### On the shear modulus and bulk modulus of crystals of three elements

For 14 crystals of three elements I calculated the shear modulus and bulk modulus with PET-MAD-S 1.6+D3(BJ), using UPET 0.3.1, and the following table sets out the results.

| crystal | structure | shear modulus (GPa) | bulk modulus (GPa) |
|---|---|---|---|
| Sc2AlN3 | P-3m1 | 171 | 221.5 |
| Al2SiO5 | P-1 | 132 | 183.5 |
| KHgSb | P6_3/mmc | 18 | 26.1 |
| MoAsBr | R3m | 26 | 57.9 |
| Sb4Se3S3 | C2/m | 20 | 36.0 |
| YScN2 | P-1 | 137 | 163.6 |
| AlGa2P3 | I-4m2 | 49 | 81.8 |
| LiAgH2 | Pmn2_1 | 14 | 43.0 |
| TiPtS4 | P2/m | 24 | 39.2 |
| Al4BSb5 | Imm2 | 35 | 60.2 |
| Ti2Br3Cl5 | P1 | 8 | 13.4 |
| ScInN2 | Pna2_1 | 46 | 133.7 |
| Al4SbAs3 | P-43m | 37 | 63.5 |
| ZrTiCl8 | P2 | 8 | 13.4 |

The 3 crystals that contain nitrogen have a mean shear modulus of 118 GPa, the others one of 34 GPa. Broadly, I see shear modulus and bulk modulus rising and falling together here, in the sense that a higher shear modulus tends to come with a higher bulk modulus. I would point to Sb4Se3S3 and LiAgH2 as a case that goes against this. Although Sb4Se3S3 has the higher shear modulus (20 GPa, compared with 14 GPa), its bulk modulus (36.0 GPa) is lower than that of LiAgH2 (43.0 GPa).